The table lists the mean nearest-neighbour distance and maximum zone-centre phonon frequency without LO shift of 8 crystals of space group P-4m2 that contain carbon, calculated with PBEsol in GPAW 26.7.0.

```
crystal	mean nearest-neighbour distance (Å)	max. phonon at Γ, no LO shift (cm⁻¹)
GePb2C	2.4473	432.39
ScGaCdC2	2.3099	472.21
GeSn2C	2.3479	475.18
MgScGaC2	2.2463	534.92
SiGe2C	2.1462	576.16
GePbC2	2.0770	640.68
SiPbC2	2.0093	676.93
TiSiC2	1.9391	760.32
```

Among the listed crystals, the mean nearest-neighbour distance of GePb2C is largest and that of TiSiC2 is smallest, with 2.4473 Å and 1.9391 Å respectively. In general, a higher maximum zone-centre phonon frequency without LO shift goes with a smaller mean nearest-neighbour distance in this table, although the relation does not hold for every pair. Against this tendency, the mean nearest-neighbour distance of GeSn2C (2.3479 Å) is larger than that of ScGaCdC2 (2.3099 Å), even though the maximum zone-centre phonon frequency without LO shift of GeSn2C (475.18 cm⁻¹) is higher than that of ScGaCdC2 (472.21 cm⁻¹).